This memo covers 17 films that contain tungsten. Their surface energy and mean nearest-neighbour distance come from PET-MAD-S 1.6 calculations run in UPET and are given in the table that follows.

| crystal | crystal structure | film | surface energy (J/m²) | mean nearest-neighbour distance (Å) |
|---|---|---|---|---|
| WSi3C4(11-20) | P3m1 | 6.2 Å | 2.6 | 1.83 |
| TiWC(11-20) | P3m1 | 6.0 Å | 3.7 | 2.05 |
| WMo3N2(010) | Imm2 | 8.5 Å | 2.2 | 2.08 |
| W2MoN3(11-20) | P-6m2 | 5.7 Å | 2.0 | 2.08 |
| NbWCN(11-20) | P3m1 | 5.9 Å | 3.3 | 2.08 |
| TiWCN(11-20) | P3m1 | 8.6 Å | 3.4 | 2.08 |
| TaWC(11-20) | P3m1 | 4.6 Å | 3.7 | 2.09 |
| AlCoW(0001) | P3_112 | 8.5 Å | 2.0 | 2.50 |
| WMoSi4(100) | C2/m | 15.6 Å | 2.1 | 2.55 |
| TaWMoSi6(100) | Fmm2 | 9.1 Å | 2.2 | 2.56 |
| NbWSi2Ge2(100) | C2/m | 8.1 Å | 1.6 | 2.56 |
| W3Si5Ge(010) | Imm2 | 14.6 Å | 2.9 | 2.56 |
| TiW2(100) | C2/m | 7.8 Å | 3.3 | 2.63 |
| TaWMo(100) | Fmm2 | 8.0 Å | 3.6 | 2.64 |
| ReW2(001) | Fmmm | 6.6 Å | 3.7 | 2.65 |
| WMo(001) | Pmmm | 6.7 Å | 3.3 | 2.67 |
| AgW3(010) | Cmmm | 6.6 Å | 2.7 | 2.69 |

Splitting the table by whether the crystals contain silicon gives a mean surface energy of 2.3 J/m² for those 5 crystals and 3.1 J/m² for the rest. In this table, surface energy and mean nearest-neighbour distance show no clear relation to each other.